### Computed transverse speed of sound, bulk modulus, volume per atom and elastic constant C13 for crystals of space group P4/mmm

The values in the table below are the transverse speed of sound, bulk modulus, volume per atom and elastic constant C13 of 15 crystals of space group P4/mmm, calculated with MACE-MPA-0 using MACE.

```
crystal     transverse speed of sound (km/s)  bulk modulus (GPa)  volume per atom (Å³)  C13 (GPa)
TiNbN2                                 4.038               279.6                  10.3        126
Hf3NbN4                                3.124               285.9                  11.5        165
Fe3Co2Ni                               3.133               190.6                  11.7        165
LaYTi2O6                               3.671               210.1                  12.1        133
Zn2GaNi3                               2.248               145.4                  12.2        142
SrTi2SnO6                              4.130               179.4                  12.3        115
CrIr                                   3.409               245.0                  13.3        158
Ni2Si5                                 3.467               127.8                  13.6         94
Ba2LaTi3O8                             3.530               140.1                  13.7         87
AlGaRu2                                3.431               192.3                  13.8        119
Ba2TaIrO6                              2.872               159.4                  14.1        110
WMoTe2O12                              4.546               172.6                  14.1         17
WMoSi2Ge2                              4.091               201.9                  14.5         90
Co2AuSn                                1.922               131.4                  14.7        121
Al4CuIr                                3.014               118.4                  16.7         73
```

The elastic constant C13 and the volume per atom broadly run against each other here, so that a higher elastic constant C13 usually comes with a smaller volume per atom. Co2AuSn and Ba2LaTi3O8 go against the trend. With an elastic constant C13 of 121 GPa, Co2AuSn lies above Ba2LaTi3O8 at 87 GPa, while its volume per atom is larger, at 14.7 Å³ against 13.7 Å³.